## Crystals that contain iron: calculated volume per atom and effective electron mass

For this numerical experiment the volume per atom and effective electron mass of 6 crystals that contain iron were calculated with rSCAN, using VASP 6.6.1, and the results are collected in the following table.

```json
[
  {"crystal": "TaFeSb", "structure": "half-Heusler", "volume per atom (Å³)": 17.221, "electron mass (mₑ)": 0.35},
  {"crystal": "TaFeBi", "structure": "half-Heusler", "volume per atom (Å³)": 18.346, "electron mass (mₑ)": 0.38},
  {"crystal": "FeAs2", "structure": "Pnnm", "volume per atom (Å³)": 14.952, "electron mass (mₑ)": 1.58},
  {"crystal": "Ta4Fe4Bi3Sb", "structure": "P-43m", "volume per atom (Å³)": 18.056, "electron mass (mₑ)": 0.38},
  {"crystal": "Ta4Fe4BiSb3", "structure": "P-43m", "volume per atom (Å³)": 17.495, "electron mass (mₑ)": 0.36},
  {"crystal": "Ta2Fe2BiSb", "structure": "P-4m2", "volume per atom (Å³)": 17.772, "electron mass (mₑ)": 0.38}
]
```

Across this table, the effective electron mass and the volume per atom show no clear relation to each other. The effective electron mass of FeAs2, 1.58 mₑ, is the largest in the set, whereas that of TaFeSb, 0.35 mₑ, is the smallest.